These are calculated values, not measured ones: maximum atomic spin moment and maximum gap near the Fermi level for 10 point defects in crystals that contain silicon, computed with RPBE using GPAW 26.7.0. Before these calculations, the structures had been relaxed with PBE.

```
crystal    crystal structure                                                              defect  max. spin moment of an atom (μB)  max. gap near the Fermi level (eV)
SnSiO4               P-42_1m                                        Sn vacancy, cell of 23 atoms                             0.333                                1.71
TiSi2O6                   C2                                                             16.7% P                             0.302                                0.88
SiGeO4                C222_1                                           F-doped, cell of 24 atoms                             0.238                                1.69
Si3GeO8                   C2                                   Li interstitial, cell of 25 atoms                             0.216                                3.09
Sc2Si2O7                C2/m                                          Sb-doped, cell of 33 atoms                             0.184                                2.01
ZrHfSi2O8              I-4m2                                                               25% B                             0.136                                4.23
SiC                    I-4m2  C vacancy, +1% biaxial strain in the (001) plane, cell of 31 atoms                             0.123                                1.29
Si3Ge3N8                 P-6                          N vacancy (next to 3 Si), cell of 27 atoms                             0.103                                2.03
Si5GeN8                  I-4                                          Al-doped, cell of 28 atoms                             0.034                                3.20
Si2PbN4                I-42d                                          Al-doped, cell of 28 atoms                             0.033                                1.00
```

- Sorting by maximum atomic spin moment does not put the maximum gap near the Fermi level in any recognizable order.
- Al-doped Si2PbN4 sits at the low end with a maximum atomic spin moment of 0.033 μB, and the Sn vacancy in SnSiO4 at the high end with 0.333 μB.
- The 3 crystals that contain nitrogen have a mean maximum atomic spin moment of 0.057 μB, against 0.219 μB for the rest.